## Volume per atom and density in crystals that contain carbon

For 17 crystals that contain carbon, volume per atom and density were calculated with PBE, using GPAW. The table gives the results. No calculation went into the mean atomic mass. It is taken from the formula.

```
crystal,volume per atom (Å³),mean atomic mass (u),density (g/cm³)
TaWC2 (Pmm2),11.05,97.20,14.613
HfTaVC3 (P-3m1),10.95,74.40,11.278
TaVSiC (R3m),13.00,68.00,8.683
HfSiCN (P4/mmm),11.41,58.15,8.466
HfV2SiC2 (P3m1),12.18,55.41,7.555
Nb4AlGaC2 (P-6m2),14.58,61.54,7.011
Nb6AlSiC4 (P-6m2),13.23,55.05,6.907
Si3Ge5Sn2C10 (C2),12.49,40.25,5.350
TiGeSnC (Pmm2),19.60,62.80,5.320
NbSbC2 (P6_3mc),20.02,59.67,4.949
ScInSnC2 (P-4m2),20.91,60.50,4.806
Na2PtC2 (P-3m1),18.67,53.02,4.715
Si3GeSnC3 (Pm),14.31,38.95,4.520
Si2GeC (Pm),15.72,35.20,3.719
MgAl2GeC (P3m1),15.77,32.58,3.430
B13C2 (R-3m),7.46,10.97,2.443
NaLi3C4 (Pmm2),13.49,11.48,1.413
```

Sorting by density brings out a trend. A higher density generally means a higher mean atomic mass. HfSiCN and TiGeSnC go against this. HfSiCN has the higher density (8.466 g/cm³ against 5.320 g/cm³), yet its mean atomic mass is lower: 58.15 u against 62.80 u. The heavier atoms of TiGeSnC would raise its density, but they take up more room: 19.60 Å³ per atom, versus 11.41 Å³ for HfSiCN. Since density is mean atomic mass over volume per atom, this is what makes TiGeSnC the less dense crystal. Of the crystals listed, 3 contain tantalum. For them the density averages 11.525 g/cm³. The remaining crystals average 5.043 g/cm³.

Volumes from PBE tend to be slightly too large, which makes densities slightly too low.